**Computed minimum direct gap, mean nearest-neighbour distance and density for crystals that contain chlorine**

The table lists the minimum direct gap, mean nearest-neighbour distance and density of 9 crystals that contain chlorine, calculated with rVV10 in the unnamed code.

| crystal | structure | minimum direct gap (eV) | mean nearest-neighbour distance (Å) | density (g/cm³) |
|---|---|---|---|---|
| Tl2ICl | Amm2 | 1.5 | 3.1620 | 6.62 |
| ZnPb2Cl6 | I4/mmm | 2.9 | 2.6784 | 5.24 |
| CdCl2 | R-3m | 3.2 | 2.6778 | 4.02 |
| AgSbCl4 | C2/m | 1.5 | 2.7081 | 3.79 |
| SnHCl2 | P2_1/c | 2.8 | 2.0542 | 3.23 |
| CrCl3 | R-3 | 2.0 | 2.3653 | 2.96 |
| RbKAl2Cl8 | Cmmm | 3.5 | 2.5269 | 2.43 |
| H5C9Cl | P-1 | 1.1 | 1.2169 | 1.60 |
| H17C20N2ClO4 | P1 | 3.1 | 1.1720 | 1.50 |

The minimum direct gap ranges from 1.1 eV for H5C9Cl to 3.5 eV for RbKAl2Cl8. No clear link between the mean nearest-neighbour distance and the minimum direct gap is apparent in these data. For ZnPb2Cl6 and AgSbCl4, the mean nearest-neighbour distance is 2.6784 Å and 2.7081 Å, nearly the same, whereas the minimum direct gap is 2.9 eV and 1.5 eV.